The following 11 crystals that contain sulfur were calculated with PBEsol. The program was VASP. The table shows their Poisson's ratio and band gap. The mean atomic mass depends only on the formula. It is therefore not an outcome of the calculations.

| crystal | Poisson's ratio | band gap (eV) | mean atomic mass (u) |
|---|---|---|---|
| B2S3 (P3_121) | 0.18 | 1.974 | 24 |
| TaS4 (P4/mcc) | 0.20 | 0.000 | 62 |
| InTlTeS4 (I-4) | 0.23 | 0.992 | 82 |
| TiSnS4 (I-4) | 0.23 | 0.893 | 49 |
| SnS (rock salt) | 0.27 | 0.000 | 75 |
| LiBS2 (I-42d) | 0.28 | 2.225 | 20 |
| RbAgS (P4/nmm) | 0.29 | 0.586 | 75 |
| Cd3PbSe2S2 (I4/mmm) | 0.30 | 0.000 | 96 |
| CuAsS (Pnma) | 0.33 | 0.000 | 57 |
| ZnAg2SnS4 (I-42m) | 0.37 | 0.145 | 66 |
| CuAg2Se2C3SN3 (Cm) | 0.38 | 1.801 | 46 |

Here the band gap does not follow the Poisson's ratio in any clear way. Of the crystals listed, 3 contain silver. Their mean Poisson's ratio is 0.35. The mean for the remainder is 0.25.

The results say nothing about whether every crystal here can be made. Several may exist only on paper.